# Crystals that contain scandium: mean nearest-neighbour distance and band gap

We calculated the mean nearest-neighbour distance and band gap of 13 crystals that contain scandium. The method was PBE, and the program was VASP 6.6.1.

| crystal | mean nearest-neighbour distance (Å) | band gap (eV) |
|---|---|---|
| Cs2ScCuI6 (Fm-3m) | 3.1620 | 1.471 |
| Sc2Nb2AgAu (Cm) | 2.9619 | 0.000 |
| YSc4Ga2InN8 (C222) | 2.2221 | 1.152 |
| ScHg2SbO6 (Fm-3m) | 2.1657 | 0.000 |
| ScTaGe2O6 (Fm-3m) | 2.1598 | 1.597 |
| LaSc2BiO6 (P-3m1) | 2.1462 | 1.518 |
| Sc2O3 (P6/mmm) | 2.1337 | 1.410 |
| Sc2InN3 (I-4m2) | 2.1253 | 1.809 |
| Sc2Al2GaInN6 (C2) | 2.1054 | 1.754 |
| ScIn3O6 (Cm) | 2.0929 | 1.570 |
| ScAgO3 (P6_3cm) | 2.0644 | 0.000 |
| Sc3GaN4 (Cm) | 2.0581 | 1.353 |
| ScIn2Cu3O6 (C2/m) | 1.9327 | 0.787 |

The mean nearest-neighbour distance of Cs2ScCuI6 is the largest in this set, at 3.1620 Å. At the other end, ScIn2Cu3O6 has a mean nearest-neighbour distance of 1.9327 Å. The data give no sign of a systematic connection between band gap and mean nearest-neighbour distance.